# Table of surface energy and work function for films that contain palladium

The table below lists the surface energy and work function of 17 films that contain palladium, calculated with LDA in VASP 6.6.1.

| crystal | crystal structure | film | surface energy (J/m²) | work function (eV) |
|---|---|---|---|---|
| Co3Pd2PtO6(100) | C2/m | 6.3 Å | 2.50 | 5.702 |
| Pd3Ir(10-10) | P-3m1 | 4.7 Å | 2.00 | 5.647 |
| AuPd(11-20) | R-3m | 5.6 Å | 1.85 | 5.524 |
| Co2Ni2Pd(110) | I4mm | 3.5 Å | 2.58 | 5.270 |
| Ni2PdPtSi2(11-20) | P3m1 | 5.8 Å | 1.97 | 5.210 |
| InPd3(111) | Cu3Au type | 4.5 Å | 1.56 | 5.205 |
| Co2PdSi6(10-11) | P-3m1 | 6.2 Å | 1.37 | 5.197 |
| Ni5Pd2(100) | C2/m | 12.5 Å | 2.44 | 5.197 |
| Pd4S(100) | P-42_1c | 10.1 Å | 1.87 | 5.184 |
| NiPdSiGe(010) | Pmn2_1 | 11.1 Å | 1.73 | 5.004 |
| PdSe2(010) | Pa-3 | 9.4 Å | 0.45 | 4.957 |
| Ag2PdSn(100) | Pmmn | 9.3 Å | 1.05 | 4.941 |
| NiPdSi2(010) | P2_1/m | 6.7 Å | 1.95 | 4.923 |
| ZnPd(11-20) | R-3m | 8.5 Å | 1.69 | 4.876 |
| HgPd(110) | P4/mmm | 8.5 Å | 1.19 | 4.831 |
| PdSb(10-10) | NiAs type | 14.1 Å | 0.95 | 4.830 |
| Li2AgPd(110) | Heusler | 4.2 Å | 0.96 | 3.739 |

- The largest work function in the table belongs to Co3Pd2PtO6(100) (5.702 eV), whereas the smallest work function is found for Li2AgPd(110) (3.739 eV).
- Ordering the crystals by surface energy shows that the work function mostly follows. Those with a higher surface energy usually have a larger work function.
- The trend does not hold for all pairs. The surface energy of NiPdSi2(010) is higher than that of Co2PdSi6(10-11) (1.95 J/m² against 1.37 J/m²), but its work function is smaller (4.923 eV against 5.197 eV).